# Computed defect formation energy and maximum gap near the Fermi level for point defects in crystals that contain silicon

The defect formation energy and maximum gap near the Fermi level in this table came from PBE calculations run in CP2K 2026.2, one for each of the 14 point defects in crystals that contain silicon.

```
crystal,crystal structure,defect,defect formation energy (eV),max. gap near the Fermi level (eV)
TiSiO4,Cmmm,"Ti-on-Si antisite, −2% biaxial strain in the (001) plane, cell of 24 atoms",-1.076,1.4
SiGe,Amm2,"Si-on-Ge antisite (next to 1 Ge and 3 Si), −1.2% biaxial strain in the (100) plane, cell of 32 atoms",-0.105,0.4
Si3Ge,P3m1,"Ge-on-Si antisite (next to 1 Ge and 3 Si), −1.5% biaxial strain in the (0001) plane, cell of 36 atoms",-0.094,0.5
Si5Ge,P2/m,"Si-on-Ge antisite, cell of 24 atoms",0.053,0.6
SiC,zinc blende,"H interstitial, cell of 55 atoms",2.826,1.5
Si4SnC5,I-4m2,"Sn vacancy, cell of 49 atoms",2.828,0.7
Si5PbC6,P3m1,"Pb-on-Si antisite (site 5 of 5), cell of 36 atoms",4.182,0.3
Si3SnO8,Immm,"Sn-on-Si antisite (4-fold site), cell of 36 atoms",4.388,3.1
In2Si2O7,C2/m,"O vacancy (site 2 of 3), cell of 32 atoms",4.983,2.2
Si2GeO6,C2,"O vacancy (site 2 of 3), cell of 35 atoms",5.227,4.1
Si3Ge3N8,P-6,"Ge interstitial, cell of 29 atoms",5.281,2.7
ZrHfSi2O8,I-4m2,"O vacancy (site 2 of 2), cell of 35 atoms",5.600,2.9
SiGeO4,I-4,"Si vacancy, cell of 29 atoms",11.721,3.0
Hf2SiSnO8,I-4m2,"Hf vacancy (8-fold site), cell of 23 atoms",17.435,2.4
```

We saw maximum gap near the Fermi level follow defect formation energy in the main, so that a higher defect formation energy usually went with a larger maximum gap near the Fermi level. Take the Pb-on-Si antisite in Si5PbC6 and the Ti-on-Si antisite in TiSiO4. The Pb-on-Si antisite in Si5PbC6 had a higher defect formation energy (4.182 eV vs. −1.076 eV) but a smaller maximum gap near the Fermi level (0.3 eV vs. 1.4 eV), which went against the trend. All defects were taken as neutral, with energies referred to atoms exchanged with the pure elements.